The table below lists the formation energy, elastic constant C13 and c-axis Drude plasma energy of 13 crystals that contain ruthenium, calculated with PBEsol in VASP 6.6.1.

| crystal | formation energy (eV/atom) | C13 (GPa) | c-axis Drude plasma energy (eV) |
|---|---|---|---|
| Ru2Ge3 (I4/mmm) | -0.096 | 124 | 3.90 |
| TiTa3Ru2 (P4/mmm) | -0.268 | 183 | 2.81 |
| NiRu2 (P-3m1) | 0.151 | 140 | 6.20 |
| CuPtIrRu (P4mm) | -0.038 | 203 | 5.04 |
| TiPtRuSi2 (I-4m2) | -0.670 | 133 | 5.31 |
| Nb3AlRu2 (P4/mmm) | -0.202 | 145 | 2.58 |
| PtRhRu2 (I4/mmm) | 0.046 | 226 | 8.95 |
| IrRu (WC type) | -0.027 | 219 | 8.06 |
| Al2CoRu (P4/mmm) | -0.621 | 143 | 4.82 |
| Ti3Ru2Mo (P4/mmm) | -0.527 | 136 | 4.87 |
| NiRu (P4/mmm) | 0.164 | 229 | 7.12 |
| ZrPtRuSi2 (I-4m2) | -0.917 | 135 | 6.00 |
| PdRu (P4/mmm) | 0.263 | 213 | 8.23 |

NiRu has the highest elastic constant C13 in the table, 229 GPa, and Ru2Ge3 the lowest, 124 GPa. On the whole, the formation energy tends to be higher where the elastic constant C13 is higher. Compare Al2CoRu and Ru2Ge3: the elastic constant C13 is higher for Al2CoRu (143 GPa, against 124 GPa), but the formation energy is lower (-0.621 eV/atom, against -0.096 eV/atom). The same happens with TiTa3Ru2 and NiRu2. Although TiTa3Ru2 has a higher elastic constant C13 than NiRu2 (183 GPa versus 140 GPa), it has a formation energy of -0.268 eV/atom, which is lower than the 0.151 eV/atom found for NiRu2.